We calculated the band gap, volume per atom and formation energy of 7 crystals that contain sulfur with WC, running the calculations in SIESTA. The table gathers the results. Unlike the other values, the mean atomic mass is simply worked out from the formula of each crystal.

| crystal | structure | band gap (eV) | volume per atom (Å³) | formation energy (eV/atom) | mean atomic mass (u) |
|---|---|---|---|---|---|
| HgS | wurtzite | 0.00 | 25.8 | -0.3099 | 116.3 |
| ZnPbSeS | Pmm2 | 0.00 | 25.3 | -0.4281 | 95.9 |
| Zr2HfNbS8 | C222 | 0.00 | 21.3 | -1.4088 | 59.2 |
| CuAsS | Pnma | 0.00 | 19.3 | -0.1537 | 56.8 |
| FeCu2SnS4 | Fmm2 | 0.00 | 19.5 | -0.3521 | 53.7 |
| GaCuS2 | Amm2 | 0.00 | 18.7 | -0.5746 | 49.3 |
| AlCuS2 | Pmn2_1 | 0.37 | 18.4 | -0.7727 | 38.7 |

There is a tendency here, though not a strict law. A larger volume per atom generally goes with a higher mean atomic mass. Not every pair follows this rule. FeCu2SnS4 has a larger volume per atom than CuAsS (19.5 Å³ against 19.3 Å³), yet its mean atomic mass is lower: 53.7 u against 56.8 u.

Band gaps calculated with WC are usually smaller than measured ones.